Each row is one of 7 point defects in crystals that contain zirconium. The columns give the distance to the site's neighbours and change in volume per atom. These are calculated values, obtained with LDA in VASP.

<table>
<tr><th>crystal</th><th>crystal structure</th><th>defect</th><th>mean distance to neighbours (Å)</th><th>change in volume (%)</th></tr>
<tr><td>ZrHfTiN3</td><td>P3m1</td><td>Pb-doped, cell of 24 atoms</td><td>2.397</td><td>4.1</td></tr>
<tr><td>ZrS</td><td>P4/nmm</td><td>Te-doped, cell of 32 atoms</td><td>2.821</td><td>2.5</td></tr>
<tr><td>Zr4As5P3</td><td>Pm</td><td>10% Sb</td><td>2.777</td><td>1.9</td></tr>
<tr><td>ZrTaNb2N4</td><td>P3m1</td><td>Bi-doped, −2.4% biaxial strain in the (0001) plane, cell of 32 atoms</td><td>2.365</td><td>1.6</td></tr>
<tr><td>ZrHfTi2O8</td><td>Cmm2</td><td>N-doped, cell of 24 atoms</td><td>2.044</td><td>0.9</td></tr>
<tr><td>Zr2Hf5N7</td><td>Immm</td><td>14.3% O</td><td>2.274</td><td>-0.1</td></tr>
<tr><td>Zr</td><td>P6/mmm</td><td>5.56% Ti</td><td>3.048</td><td>-1.3</td></tr>
</table>

The largest change in volume per atom belongs to Pb-doped ZrHfTiN3 (4.1 %). The smallest change in volume per atom belongs to Zr with 5.56% Ti (-1.3 %). Knowing the distance to the site's neighbours of a crystal here does not help predict its change in volume per atom. The distance to the site's neighbours is almost equal for Pb-doped ZrHfTiN3 and Bi-doped ZrTaNb2N4, at 2.397 Å and 2.365 Å. The change in volume per atom is not: 4.1 % for Pb-doped ZrHfTiN3, 1.6 % for Bi-doped ZrTaNb2N4.